For 6 crystals with the Heusler structure that contain cobalt I calculated the volume per atom and density with EAM in LAMMPS 22 Jul 2025. The results are in the table that follows. The column with the mean atomic mass comes from the formula alone.

| crystal | volume per atom (Å³) | mean atomic mass (u) | density (g/cm³) |
|---|---|---|---|
| TaCo2Ag | 14.1 | 101.67 | 12.004 |
| Ta2CoW | 16.0 | 151.17 | 15.728 |
| FeCoPd2 | 13.1 | 81.90 | 10.381 |
| CoW2Mo | 15.0 | 130.64 | 14.415 |
| TaAlCo2 | 13.7 | 81.45 | 9.857 |
| Ta2CoMo | 15.8 | 129.20 | 13.559 |

No crystal in the table exceeds Ta2CoW in volume per atom (16.0 Å³), and none falls below FeCoPd2 (13.1 Å³). Crystals with a higher density tend to have a larger volume per atom as well, though not in every case. Not every crystal fits. Compared with TaAlCo2, FeCoPd2 has a higher density (10.381 g/cm³ versus 9.857 g/cm³) but a smaller volume per atom (13.1 Å³ versus 13.7 Å³). For reference: density equals mean atomic mass divided by volume per atom, times 1.6605 to get g/cm³ when the mass is in u and the volume in Å³.